## Crystals of three elements: minimum direct gap and effective hole mass

Below are 12 crystals of three elements with their minimum direct gap and effective hole mass. All values were calculated with rVV10 using VASP.

| crystal | structure | minimum direct gap (eV) | hole mass (mₑ) |
|---|---|---|---|
| WMo3Te8 | Pmm2 | 0.8 | 1.44 |
| InBiS3 | R3m | 1.0 | 0.63 |
| MoTeS | Cm | 1.1 | 1.25 |
| W3MoSe8 | Imm2 | 1.2 | 0.93 |
| V2Pd3S8 | P-3m1 | 1.2 | 1.11 |
| Sc2TeSe2 | R-3m | 1.3 | 0.26 |
| CdSnO2 | P4/nmm | 1.4 | 0.86 |
| Hf3SeS5 | R3 | 1.5 | 0.68 |
| TeH6C8 | P2_1 | 1.9 | 2.86 |
| MgGeO2 | P4/nmm | 2.2 | 1.14 |
| YTlS2 | R-3m | 2.4 | 0.34 |
| CdGe2Cl6 | P-3m1 | 2.6 | 2.35 |

The effective hole mass of TeH6C8 is the largest in the table, at 2.86 mₑ, and that of Sc2TeSe2 the smallest, at 0.26 mₑ. The data show no evident relation between the effective hole mass and the minimum direct gap. Averaged over the 3 crystals that contain selenium, the effective hole mass is 0.62 mₑ. The remaining crystals average 1.33 mₑ.